Results for crystals of space group Cm: lattice parameter c, band gap and mean nearest-neighbour distance

For this report I calculated the lattice parameter c, band gap and mean nearest-neighbour distance of 10 crystals of space group Cm with WC, using GPAW, and the results are collected in the table.

| crystal | c (Å) | band gap (eV) | mean nearest-neighbour distance (Å) |
|---|---|---|---|
| KPH2SO3 | 5.974 | 4.61 | 1.50 |
| KPH2SeO3 | 6.112 | 3.87 | 1.54 |
| KPTeH2O3 | 6.460 | 2.99 | 1.57 |
| AlGa3Te2S4 | 7.058 | 1.93 | 2.35 |
| Al3GaTe2S4 | 7.039 | 1.84 | 2.34 |
| AlGa3AsP3 | 6.771 | 1.36 | 2.38 |
| Al3GaAs3P | 6.894 | 1.31 | 2.42 |
| Al3As2P | 6.872 | 1.30 | 2.41 |
| GeC | 6.906 | 0.00 | 1.85 |
| GaIn3Sb2As2 | 7.595 | 0.00 | 2.60 |

I found the largest mean nearest-neighbour distance for GaIn3Sb2As2, at 2.60 Å, while the smallest belongs to KPH2SO3, at 1.50 Å. The band gap and the mean nearest-neighbour distance mostly move in opposite directions: when the band gap is larger, the mean nearest-neighbour distance is usually smaller. For AlGa3AsP3 and GeC, the relation is reversed. The band gap of AlGa3AsP3 is larger (1.36 eV against 0.00 eV), but its mean nearest-neighbour distance is larger (2.38 Å against 1.85 Å).